# Density, mean nearest-neighbour distance and band gap of crystals of space group P3m1 that contain boron from calculation

The table below collects the calculated density, mean nearest-neighbour distance and band gap of 9 crystals of space group P3m1 that contain boron, obtained with rSCAN in VASP. Mean atomic masses are taken from the formula rather than from the calculations.

| crystal | density (g/cm³) | mean nearest-neighbour distance (Å) | band gap (eV) | mean atomic mass (u) |
|---|---|---|---|---|
| B2SbAs | 5.70 | 2.126 | 0.74 | 55 |
| Y3Al2BN6 | 4.24 | 1.915 | 2.04 | 35 |
| Sc3Al2BN6 | 3.35 | 1.866 | 3.04 | 24 |
| B2SbP | 4.90 | 2.039 | 0.51 | 44 |
| TaSi2B | 7.51 | 2.276 | 0.00 | 62 |
| TaSn2B | 8.51 | 2.429 | 0.00 | 107 |
| TaGe2B | 8.16 | 2.273 | 0.00 | 84 |
| AlBN2 | 3.34 | 1.639 | 4.89 | 16 |
| AlBSbAs | 4.63 | 2.332 | 0.00 | 59 |

Between AlBN2 and TaSn2B lies the full spread in mean nearest-neighbour distance, from 1.639 Å to 2.429 Å. Crystals with a larger mean nearest-neighbour distance mostly have a smaller band gap. One exception is B2SbAs: its mean nearest-neighbour distance is larger than that of B2SbP (2.126 Å against 2.039 Å), yet its band gap, 0.74 eV, is larger than that of B2SbP, 0.51 eV. Going down the group in the series TaSi2B 2.276 Å, TaGe2B 2.273 Å, TaSn2B 2.429 Å, the mean nearest-neighbour distance rises at some steps and falls at others.